The Poisson's ratio, elastic constant C11 and shear modulus shown below were not measured but calculated, with PBE in the unnamed plane-wave code, for 9 crystals that contain tin.

```
crystal       structure  Poisson's ratio  C11 (GPa)  shear modulus (GPa)
YSn3         Cu3Au type             0.37       67.4                16.19
CuPtSn2           P-3m1             0.35      122.0                32.49
Cd2SnSe3          P-3m1             0.31       89.1                24.73
ScAuSn     half-Heusler             0.29      131.7                43.72
CdSnP2            I-42d             0.28       82.6                28.93
GeSn4C3           P-43m             0.25      142.5                54.27
HfAl2SnO6        P4/mmm             0.25      332.2               116.24
SiGe4Sn3          P-43m             0.23       83.1                33.16
Si4GeSn            P3m1             0.22      140.3                48.98
```

If we sort the table by shear modulus, HfAl2SnO6 comes out on top with 116.24 GPa, and YSn3 sits at the bottom with 16.19 GPa. There is a clear trend between the elastic constant C11 and the shear modulus. On the whole, the crystals with a higher elastic constant C11 also show a higher shear modulus. Not every pair follows the trend, however. CuPtSn2 has a higher elastic constant C11 than SiGe4Sn3, with 122.0 GPa compared with 83.1 GPa, but its shear modulus of 32.49 GPa is lower than the 33.16 GPa of SiGe4Sn3.